Formation energy and volume per atom for a set of crystals of three elements

For 14 crystals of three elements, the formation energy and volume per atom were calculated with PBE+D3(BJ), using SIESTA 5.4.2, and the results are collected in the following table. The mean atomic mass given in the table is not a result of the calculations but follows directly from the formula.

| crystal | formation energy (eV/atom) | volume per atom (Å³) | mean atomic mass (u) |
|---|---|---|---|
| Mg3Zn2S5 (Immm) | -1.351 | 16.84 | 36.40 |
| AlGa3Sb4 (Cm) | -0.107 | 29.35 | 90.40 |
| MgZnO2 (R-3m) | -2.202 | 9.67 | 30.42 |
| ZnIn2Se4 (I-42m) | -0.573 | 27.13 | 87.27 |
| MgGeN2 (P3m1) | -0.558 | 12.27 | 31.24 |
| Hg6Si2O7 (C2/m) | -1.276 | 16.49 | 91.45 |
| GaAuCl4 (C2/m) | -0.753 | 23.21 | 68.08 |
| GaAgCl4 (C2/m) | -0.987 | 23.22 | 53.23 |
| In8As3P5 (Pm) | -0.183 | 27.10 | 81.14 |
| AlGa3P4 (P-43m) | -0.446 | 20.52 | 45.01 |
| MgGeO2 (P2_1/m) | -1.833 | 13.70 | 32.23 |
| Ga4InAs5 (R3m) | -0.287 | 24.58 | 76.83 |
| LiAlF4 (R-3m) | -3.351 | 9.66 | 18.32 |
| Li2SO4 (P2_1/c) | -1.856 | 11.69 | 15.71 |

The volume per atom is largest for AlGa3Sb4, at 29.35 Å³, and smallest for LiAlF4, at 9.66 Å³. As a rule, though with some exceptions, the crystals with a larger volume per atom are also those with a higher formation energy. Mg3Zn2S5 departs from this trend. Its volume per atom is larger than that of MgGeN2 (16.84 Å³ against 12.27 Å³), yet its formation energy is lower (-1.351 eV/atom against -0.558 eV/atom). Another such case is that of ZnIn2Se4 and AlGa3P4. The volume per atom of ZnIn2Se4, 27.13 Å³, is larger than that of AlGa3P4, 20.52 Å³, whereas the formation energy of ZnIn2Se4 (-0.573 eV/atom) is lower than that of AlGa3P4 (-0.446 eV/atom). Of the crystals in the table, 3 contain indium. Their mean volume per atom is 26.27 Å³, while that of the remaining crystals is 16.97 Å³.